## Table of shear modulus and minimum optical phonon frequency for crystals that contain gold

We calculated the shear modulus and minimum optical phonon frequency of 11 crystals that contain gold. The method was MACE-MPA-0. The program was MACE. The results are collected in the table below.

| crystal | structure | shear modulus (GPa) | min. optical phonon at Γ (cm⁻¹) |
|---|---|---|---|
| NiAu2Pt | P2/m | 42 | 20 |
| ThAu | Cmcm | 15 | 48 |
| Hf4Al6AgAu | C2/m | 82 | 63 |
| Cu3AuSn4 | P2/m | 22 | 30 |
| Au10SnBi | C2 | 10 | 15 |
| Ag3AuSn4 | C2/m | 8 | 38 |
| NiAuPdSn | P3m1 | 16 | 75 |
| Ni2AuPb | Heusler | 17 | 95 |
| CuAuSn2 | P-6m2 | 19 | 41 |
| Sc3AuRu2 | P4/mmm | 55 | 71 |
| AlAuS2 | R-3m | 31 | 86 |

Does the shear modulus depend on the minimum optical phonon frequency here? The table gives no clear sign of it.